This brief collects calculated values of minimum direct gap, ionisation energy and electron affinity for 9 films with (100) faces. All calculations were done with PBE+D3(BJ) in SIESTA. All geometries had been relaxed with PBE prior to the calculations reported here.

| crystal | crystal structure | film | minimum direct gap (eV) | ionisation energy (eV) | electron affinity (eV) |
|---|---|---|---|---|---|
| K4I2O(100) | I4/mmm | 13.4 Å | 1.2 | 2.527 | 1.30 |
| B2Te5(100) | I4/m | 12.0 Å | 0.7 | 4.971 | 4.42 |
| InAlN2(100) | Pna2_1 | 11.5 Å | 1.1 | 5.114 | 4.15 |
| ZnSiN2(100) | Pna2_1 | 10.6 Å | 2.1 | 5.312 | 3.27 |
| ZnCd2Te3(100) | I-4m2 | 4.6 Å | 2.2 | 5.352 | 3.13 |
| Al3Ga2As5(100) | I-4m2 | 4.1 Å | 1.9 | 5.403 | 3.52 |
| MgZnO2(100) | Pmn2_1 | 5.0 Å | 2.3 | 5.524 | 3.18 |
| CdSO4(100) | Pmn2_1 | 9.9 Å | 3.0 | 7.327 | 4.64 |
| GeO2(100) | rutile | 9.0 Å | 1.8 | 8.113 | 6.35 |

The largest minimum direct gap in the table belongs to CdSO4(100), at 3.0 eV, and the smallest to B2Te5(100), at 0.7 eV. On the whole, the ionisation energy and the minimum direct gap rise together: a higher ionisation energy mostly goes with a larger minimum direct gap. Compare GeO2(100) with ZnCd2Te3(100): the ionisation energy is 8.113 eV for GeO2(100) and 5.352 eV for ZnCd2Te3(100), so GeO2(100) has the higher ionisation energy. Its minimum direct gap, however, is smaller, 1.8 eV against 2.2 eV.